Densities of states near the Fermi level of crystals of space group Cmcm

I ran optB88-vdW calculations in SIESTA for 7 crystals of space group Cmcm, and the table collects their densities of states near the Fermi level. Before these calculations, the structures had been relaxed with PBE. The mean atomic mass needs no calculation and follows directly from each formula.

```
crystal  DOS within 0.2 eV of the Fermi level (states/eV per atom)  mean atomic mass (u)
SrPb                                                          0.40                 147.4
Zr3BiN                                                        0.65                  99.3
Zr3ZnN                                                        0.66                  70.6
Zr3VN                                                         0.88                  67.7
ScZr3N                                                        0.66                  66.5
Zr3AlN                                                        0.62                  62.9
SrSi                                                          0.36                  57.9
```

Of all entries, Zr3VN has the highest density of states near the Fermi level, at 0.88 states/eV per atom, and SrSi has the lowest, at 0.36 states/eV per atom. I looked for a link between density of states near the Fermi level and mean atomic mass here and did not find a clear one.